Calculations with MACE-MPA-0+D3(BJ) in MACE gave the formation energy and mean nearest-neighbour distance of 14 crystals of four elements. The table shows the results.

```
crystal,structure,formation energy (eV/atom),mean nearest-neighbour distance (Å)
SiGe2SnO8,Cmmm,-2.100,1.8659
Na4TeSeO6,P3,-1.645,2.0022
ZrAl2PbO6,R32,-2.763,1.9860
Ga3InTeSe3,P3m1,-0.489,2.5363
Ca2Al7GaO14,P1,-3.136,1.8082
Mg2AlAgSe4,I-42m,-0.921,2.4676
YSc2AlN4,I-4m2,-1.666,2.1730
Cd4Pb2SeS5,P3m1,-0.547,2.6265
LaBiS2O,P4/nmm,-1.952,2.5231
PtSn3Se3S5,Pm,-0.462,2.5399
Al2GaInP4,P-42m,-0.424,2.3956
WMo3SeS7,Cm,-0.942,2.4148
NaHSO4,P2_1/c,-1.761,1.4665
Al5InAs2P4,P1,-0.465,2.3865
```

- Al2GaInP4 has the highest formation energy in the table, -0.424 eV/atom. Ca2Al7GaO14 has the lowest, -3.136 eV/atom.
- The formation energy tends to follow the mean nearest-neighbour distance. When the mean nearest-neighbour distance is larger, the formation energy is mostly higher.
- Cd4Pb2SeS5 and Al2GaInP4 go against this trend. Cd4Pb2SeS5 has the larger mean nearest-neighbour distance of the two, 2.6265 Å against 2.3956 Å. Yet its formation energy is lower: -0.547 eV/atom against -0.424 eV/atom.
- A mean formation energy of -2.226 eV/atom holds for the 6 crystals that contain oxygen. The other crystals have a mean formation energy of -0.740 eV/atom.